## Computed net spin moment per atom, mean nearest-neighbour distance, minimum optical phonon frequency and maximum zone-centre phonon frequency without LO shift across crystals that contain lanthanum

The table below lists the net spin moment per atom, mean nearest-neighbour distance, minimum optical phonon frequency and maximum zone-centre phonon frequency without LO shift of 9 crystals that contain lanthanum, calculated with PBE in the unnamed code.

| crystal | net moment per atom (μB) | mean nearest-neighbour distance (Å) | min. optical phonon at Γ (cm⁻¹) | max. phonon at Γ, no LO shift (cm⁻¹) |
|---|---|---|---|---|
| La4MnS6O (P6_3mc) | 0.417 | 2.5172 | 27.5 | 361.1 |
| La4NiS6O (P6_3mc) | 0.167 | 2.5168 | 12.9 | 361.3 |
| LaGd3O6 (Pm) | 2.100 | 2.3200 | 73.5 | 535.6 |
| La2NiSnO6 (P2_1/c) | 0.200 | 2.1565 | 73.5 | 574.9 |
| La2ScFeO6 (R-3) | 0.500 | 2.1135 | −34.5 | 650.1 |
| LaCrO3 (Pnma) | 0.600 | 2.0842 | 82.8 | 641.7 |
| La2AlRuO6 (P4/mmm) | 0.077 | 2.0797 | −112.9 | 719.5 |
| La2AlRuO6 (I4/m) | 0.100 | 2.0369 | −105.3 | 723.2 |
| La2AlFeO6 (R-3) | 0.500 | 2.0355 | 16.3 | 679.1 |

The highest minimum optical phonon frequency in the table belongs to LaCrO3 (82.8 cm⁻¹), the lowest to La2AlRuO6 (P4/mmm) (−112.9 cm⁻¹). By and large, net spin moment per atom increases along with minimum optical phonon frequency across these crystals. One exception: La2NiSnO6 has the higher minimum optical phonon frequency (73.5 cm⁻¹ against −34.5 cm⁻¹ for La2ScFeO6), yet its net spin moment per atom (0.200 μB) is smaller than that of La2ScFeO6 (0.500 μB). Reading the table: phonon frequencies listed as negative are imaginary frequencies. Where one appears, the structure is not stable in this form.